# Point defects in crystals that contain lithium and their calculated maximum atomic spin moment and gap between filled and empty levels

The table gives the maximum atomic spin moment and gap between filled and empty levels calculated for 6 point defects in crystals that contain lithium. The calculations were performed with VASP at the PBE+D3(BJ) level. All calculations were performed on geometries previously relaxed with PBEsol.

```
crystal  crystal structure                                                                defect  max. spin moment of an atom (μB)  gap between filled and empty levels (eV)
LiH                   R-3m  H vacancy, −2.4% biaxial strain in the (111) plane, cell of 53 atoms                             0.033                                     0.873
Li6MgF8              Fm-3m                             F vacancy (5-fold site), cell of 29 atoms                             0.065                                     0.852
Li2IBr                P3m1                                          Br vacancy, cell of 35 atoms                             0.037                                     0.694
LiCSN               P6_3mc                                                                 25% O                             0.299                                     0.665
LiCl                  R-3m                         3.7% S, +1% biaxial strain in the (111) plane                             0.463                                     0.309
LiH2BrO               Cmcm                                            Se-doped, cell of 40 atoms                             0.457                                     0.000
```

The largest gap between filled and empty levels in the table is found for the H vacancy in LiH (0.873 eV), and the smallest for Se-doped LiH2BrO (0.000 eV). Crystals with a larger gap between filled and empty levels tend to have a smaller maximum atomic spin moment. This tendency does not hold for the F vacancy in Li6MgF8 and the Br vacancy in Li2IBr. Although the F vacancy in Li6MgF8 has the larger gap between filled and empty levels of the two (0.852 eV against 0.694 eV), its maximum atomic spin moment, 0.065 μB, is larger than that of the Br vacancy in Li2IBr, 0.037 μB.